## Volumes per atom for a set of crystals of three elements

Below are the volumes per atom of 14 crystals of three elements. They come from PBE+U calculations in SIESTA 5.4.2. The mean atomic mass is not a calculated result. It follows from the formula.

| crystal | structure | mean atomic mass (u) | volume per atom (Å³) |
|---|---|---|---|
| Ba3TiO5 | I4/mcm | 59.98 | 18.312 |
| ZrHfO4 | Pmmn | 55.62 | 11.479 |
| WTeO6 | P4mm | 50.93 | 14.689 |
| BaTiO3 | cubic perovskite | 46.64 | 13.234 |
| BaTiO3 | Amm2 | 46.64 | 13.272 |
| CdTiO3 | R3c | 41.65 | 11.674 |
| HfTi3O8 | Cmmm | 37.51 | 11.415 |
| SrTiO3 | cubic perovskite | 36.70 | 12.476 |
| CuScO2 | R-3m | 35.12 | 13.113 |
| TiGe2O6 | C2 | 32.12 | 15.355 |
| CaTiO3 | Imma | 27.19 | 11.691 |
| MnSO4 | Cmcm | 25.17 | 12.309 |
| TiSi3O8 | P3m1 | 21.68 | 19.430 |
| Mg2SiO4 | spinel | 20.10 | 9.756 |

TiSi3O8 has the largest volume per atom, 19.430 Å³. Mg2SiO4 has the smallest volume per atom, 9.756 Å³. We find no clear link between mean atomic mass and volume per atom in these crystals.